This entry gives the calculated density and band gap for 12 crystals that contain potassium, obtained with PBEsol in GPAW.

| crystal | density (g/cm³) | band gap (eV) |
|---|---|---|
| RbKAl2Cl8 (Cmmm) | 2.5 | 3.62 |
| KTlCl2 (P-3m1) | 4.2 | 3.50 |
| KScZr2O6 (Amm2) | 4.3 | 3.42 |
| K9Te3H2F (P-3m1) | 2.9 | 2.96 |
| KLaTi2O6 (Pmm2) | 5.2 | 1.85 |
| RbKO (P4/nmm) | 3.3 | 1.54 |
| K4BeP2 (R-3m) | 1.7 | 1.17 |
| K2Ca2BiAs (P4mm) | 3.4 | 1.05 |
| KCdCuS2 (I-4m2) | 4.3 | 0.85 |
| RbKY2Cd2As4 (Cm) | 5.2 | 0.72 |
| KLiGe2 (Imm2) | 2.3 | 0.38 |
| KMg9Co2 (P6/mmm) | 2.2 | 0.00 |

Averaged over the 3 crystals that contain oxygen, the density is 4.3 g/cm³. The remaining crystals average 3.2 g/cm³. In these crystals, the band gap does not follow the density in any clear way.